The table lists mean nearest-neighbour distance, bulk modulus, Poisson's ratio and shear modulus for 9 crystals that contain oxygen, calculated with PBEsol in the unnamed code.

```json
[
  {"crystal": "Ba2Ti2S5O (I4/mmm)", "mean nearest-neighbour distance (Å)": 2.43, "bulk modulus (GPa)": 89.5, "Poisson's ratio": 0.269, "shear modulus (GPa)": 49},
  {"crystal": "SiGeSnPbO8 (Imm2)", "mean nearest-neighbour distance (Å)": 1.87, "bulk modulus (GPa)": 206.3, "Poisson's ratio": 0.306, "shear modulus (GPa)": 92},
  {"crystal": "CsK3Tl4O4 (P1)", "mean nearest-neighbour distance (Å)": 2.46, "bulk modulus (GPa)": 21.1, "Poisson's ratio": 0.266, "shear modulus (GPa)": 12},
  {"crystal": "Na2PbO2 (P2_12_12_1)", "mean nearest-neighbour distance (Å)": 2.22, "bulk modulus (GPa)": 28.8, "Poisson's ratio": 0.209, "shear modulus (GPa)": 21},
  {"crystal": "SrAlGaGe2O8 (P3)", "mean nearest-neighbour distance (Å)": 1.81, "bulk modulus (GPa)": 87.3, "Poisson's ratio": 0.370, "shear modulus (GPa)": 25},
  {"crystal": "PNO (I2_12_12_1)", "mean nearest-neighbour distance (Å)": 1.58, "bulk modulus (GPa)": 49.4, "Poisson's ratio": 0.107, "shear modulus (GPa)": 53},
  {"crystal": "MnSeO4 (Cmcm)", "mean nearest-neighbour distance (Å)": 1.73, "bulk modulus (GPa)": 60.3, "Poisson's ratio": 0.285, "shear modulus (GPa)": 30},
  {"crystal": "TiO2 (C2/c)", "mean nearest-neighbour distance (Å)": 1.81, "bulk modulus (GPa)": 27.9, "Poisson's ratio": 0.354, "shear modulus (GPa)": 9},
  {"crystal": "K3W4O12 (Im-3m)", "mean nearest-neighbour distance (Å)": 2.07, "bulk modulus (GPa)": 228.2, "Poisson's ratio": 0.252, "shear modulus (GPa)": 135}
]
```

CsK3Tl4O4 has the largest mean nearest-neighbour distance in the table (2.46 Å), and PNO has the smallest mean nearest-neighbour distance (1.58 Å). No pattern connecting Poisson's ratio and mean nearest-neighbour distance emerges from this table.